Data for sheets that contain tantalum: work function and layer spacing

The following table contains calculated values of the work function and layer spacing for 7 sheets that contain tantalum. The calculations were carried out in VASP with rev-vdW-DF2.

| crystal | form | work function (eV) | layer spacing (Å) |
|---|---|---|---|
| TaTe2 | 2 layers | 4.97 | 6.74 |
| HfTaTe4 | 3 layers | 4.71 | 6.74 |
| Ta2PdS6 | 2 layers | 5.68 | 5.86 |
| TaCrTe4 | 2 layers | 4.90 | 6.74 |
| TaMoSe4 | 2 layers | 5.66 | 6.37 |
| TaPtTe5 | 2 layers | 4.91 | 6.70 |
| Ta2PdSe6 | 2 layers | 5.29 | 6.23 |

As a rule, the crystals with the larger work function are those with the smaller layer spacing. This does not hold for TaTe2 and TaPtTe5. The work function of TaTe2 is larger (4.97 eV against 4.91 eV), but its layer spacing is larger (6.74 Å against 6.70 Å). Averaged over the 4 crystals that contain tellurium, the work function is 4.87 eV, and averaged over the others, 5.54 eV. Of the crystals listed, Ta2PdS6 has the largest work function, at 5.68 eV, and HfTaTe4 the smallest, at 4.71 eV.